Computed mean nearest-neighbour distance, ionisation energy and electron affinity of films that contain aluminium

This table collects mean nearest-neighbour distance, ionisation energy and electron affinity for 12 films that contain aluminium, each calculated with r2SCAN in VASP 6.6.1.

| crystal | crystal structure | film | mean nearest-neighbour distance (Å) | ionisation energy (eV) | electron affinity (eV) |
|---|---|---|---|---|---|
| ScAlN2(110) | P4/mmm | 6.4 Å | 2.0646 | 3.68 | 2.0 |
| LuScAlN3(010) | Imm2 | 6.8 Å | 2.1542 | 3.72 | 2.6 |
| AlIn2SbP2(010) | Imm2 | 4.3 Å | 2.4619 | 4.67 | 3.4 |
| AlIn2Sb3(010) | Imm2 | 6.8 Å | 2.7533 | 4.89 | 4.4 |
| Al3Ga2Sb5(11-20) | R3m | 8.7 Å | 2.6539 | 4.96 | 4.0 |
| AlSb(110) | – | 9 Å, Sb at the surface | 2.6585 | 5.12 | 4.1 |
| AlGa3InP5(11-20) | R3m | 7.8 Å | 2.3497 | 5.66 | 4.1 |
| AlGa2P3(100) | C2 | 5.8 Å | 2.3330 | 5.71 | 4.9 |
| Al2GaAs3(11-20) | P3m1 | 4.0 Å | 2.3853 | 5.78 | 3.6 |
| AlN(10-10) | wurtzite | 16.2 Å | 1.8518 | 5.81 | 2.6 |
| Al2BAsP2(100) | Imm2 | 3.7 Å | 2.0552 | 5.98 | 3.8 |
| Al2O3(100) | C2/m | 22.9 Å | 1.7833 | 7.07 | 1.9 |

The largest mean nearest-neighbour distance in the table belongs to AlIn2Sb3(010), at 2.7533 Å, and the smallest to Al2O3(100), at 1.7833 Å. As a rule, the entries with a larger mean nearest-neighbour distance are also those with a larger electron affinity. Compare Al3Ga2Sb5(11-20) with AlGa2P3(100). Al3Ga2Sb5(11-20) has the larger mean nearest-neighbour distance, 2.6539 Å against 2.3330 Å, and still its electron affinity of 4.0 eV is smaller than the 4.9 eV of AlGa2P3(100). The mean nearest-neighbour distance barely separates ScAlN2(110) (2.0646 Å) from Al2BAsP2(100) (2.0552 Å), whereas the electron affinity does: 2.0 eV against 3.8 eV.